## Calculated Poisson's ratio and electronic permittivity for crystals that contain aluminium

Calculations with PBEsol in VASP 6.6.1 supplied the Poisson's ratio and electronic permittivity for the 8 crystals that contain aluminium listed here. The mean atomic mass is included for reference. It depends only on the formula and not on any calculation.

```
crystal,Poisson's ratio,mean atomic mass (u),electronic relative permittivity
Sc2AlBiO6 (R3),0.30,42.2,5.489
Al2GaAsP2 (I-4m2),0.26,43.4,9.563
Al5As2P3 (I-4m2),0.27,37.8,8.818
AlGaIn2O6 (P-6m2),0.31,42.2,4.232
YScAlGaN4 (Pm),0.38,35.8,6.349
AlInCdSe4 (I-4),0.27,81.4,7.340
YScAl2N4 (P-42m),0.36,30.5,6.239
ScAlN2 (R3m),0.35,25.0,6.019
```

Of all the entries, YScAlGaN4 shows the highest Poisson's ratio and Al2GaAsP2 the lowest: 0.38 against 0.26. Broadly speaking, Poisson's ratio and mean atomic mass move in opposite directions in this table. The tendency does not hold everywhere. For YScAlGaN4, the Poisson's ratio is 0.38, above the 0.35 of ScAlN2, but the mean atomic mass of YScAlGaN4, 35.8 u, is higher than that of ScAlN2, 25.0 u. The 3 crystals that contain nitrogen have a mean Poisson's ratio of 0.36, the others one of 0.28. Calculations of this kind cannot show whether all of these crystals can actually be made, and some of them exist only on paper.